## Values of effective hole mass, band gap and volume per atom calculated for crystals of space group I4mm that contain oxygen

The table lists the effective hole mass, band gap and volume per atom of 10 crystals of space group I4mm that contain oxygen, calculated with PBE in Quantum ESPRESSO.

```
crystal      hole mass (mₑ)  band gap (eV)  volume per atom (Å³)
YBiTeO2                 0.4          0.738                  20.1
ZrHfPb2O6               0.6          2.254                  14.8
Ti2GePbO6               0.9          1.731                  14.0
BaTi2SnO6               1.2          1.553                  14.8
Sr2CaTi2O7              1.4          1.873                  12.9
CaYGaO4                 1.5          3.800                  12.3
SrCaTiO4                1.5          1.945                  13.3
SrYGaO4                 1.6          3.788                  12.9
BaLaGaO4                1.6          3.106                  14.6
SrLi2TaNbO7             1.7          1.622                  12.1
```

The volume per atom ranges from 12.1 Å³ for SrLi2TaNbO7 to 20.1 Å³ for YBiTeO2. The volume per atom broadly decreases as the effective hole mass increases across the table. Compared with Sr2CaTi2O7, BaLaGaO4 has a larger effective hole mass (1.6 mₑ against 1.4 mₑ) but a larger volume per atom (14.6 Å³ against 12.9 Å³), contrary to the trend.